### Computed work function and density of states near the Fermi level for films that contain titanium

I calculated the work function and density of states near the Fermi level of 6 films that contain titanium with vdW-DF in SIESTA and list the results in the table below. Before these calculations, I relaxed the crystal structures with a different method, PBEsol.

```
crystal          crystal structure    film  work function (eV)  DOS within 0.2 eV of the Fermi level (states/eV per atom)
HfTiNbN3(010)                 Imm2   6.5 Å                2.53                                                       0.32
TiVO4(010)                    Cmmm  13.0 Å                5.47                                                       0.36
TiNbO4(100)                   Cmmm  13.2 Å                4.88                                                       0.47
HfTi2N3(10-10)               P-3m1   7.9 Å                3.81                                                       0.49
TiN(110)                 rock salt   7.4 Å                2.95                                                       0.52
TiTaSi2Ge2(100)                 C2   8.5 Å                4.15                                                       0.61
```

Of all entries, TiTaSi2Ge2(100) has the highest density of states near the Fermi level (0.61 states/eV per atom) and HfTiNbN3(010) the lowest (0.32 states/eV per atom). In these data, knowing the density of states near the Fermi level of a crystal says little about its work function.